The table lists substitution energy, distance to the site's neighbours and density of states near the Fermi level for 13 point defects in crystals that contain zirconium, all calculated with HSE06 in the unnamed code.

```
crystal   crystal structure                      defect  substitution energy (eV)  mean distance to neighbours (Å)  DOS within 0.4 eV of the Fermi level (states/eV per atom)
ZrAg5                P4/mmm  Mg-doped, cell of 24 atoms                      -0.3                            3.009                                                      0.456
Zr6In2Co              P-62m  Hf-doped, cell of 27 atoms                       0.1                            3.217                                                      0.864
Zr5Si3             P6_3/mcm  Ta-doped, cell of 32 atoms                       0.3                            2.765                                                      0.376
ZrHfSn                P-62m  Nb-doped, cell of 27 atoms                       0.4                            2.808                                                      0.387
ZrHf2C2                R-3m  Nb-doped, cell of 35 atoms                       0.4                            2.322                                                      0.382
ZrPdAs                P-62m  Hf-doped, cell of 27 atoms                       0.4                            2.927                                                      0.492
ZrAl2Ga              I4/mmm  Sn-doped, cell of 36 atoms                       0.5                            2.977                                                      0.245
YZrN2                  R-3m  Ti-doped, cell of 28 atoms                       0.8                            2.240                                                      0.197
ZrTe                WC type  Ti-doped, cell of 36 atoms                       0.9                            2.851                                                      0.153
Zr5Ge3             P6_3/mcm  Sn-doped, cell of 32 atoms                       0.9                            3.009                                                      0.392
ZrB2                 P6/mmm   V-doped, cell of 24 atoms                       1.8                            2.473                                                      0.140
Zr3InN2            P6_3/mmc   P-doped, cell of 36 atoms                       1.9                            2.466                                                      0.371
ZrCo2Si2             I4/mmm   W-doped, cell of 25 atoms                       3.6                            2.916                                                      0.308
```

Of the crystals listed, Hf-doped Zr6In2Co had the highest density of states near the Fermi level, 0.864 states/eV per atom, and V-doped ZrB2 the lowest density of states near the Fermi level, 0.140 states/eV per atom. On the whole, a higher substitution energy went with a lower density of states near the Fermi level in this table. Against this tendency, Sn-doped Zr5Ge3 had a higher substitution energy than Ta-doped Zr5Si3 (0.9 eV and 0.3 eV) but a higher density of states near the Fermi level (0.392 states/eV per atom and 0.376 states/eV per atom).

The defects are neutral, and their energies are for atoms exchanged with the pure elements.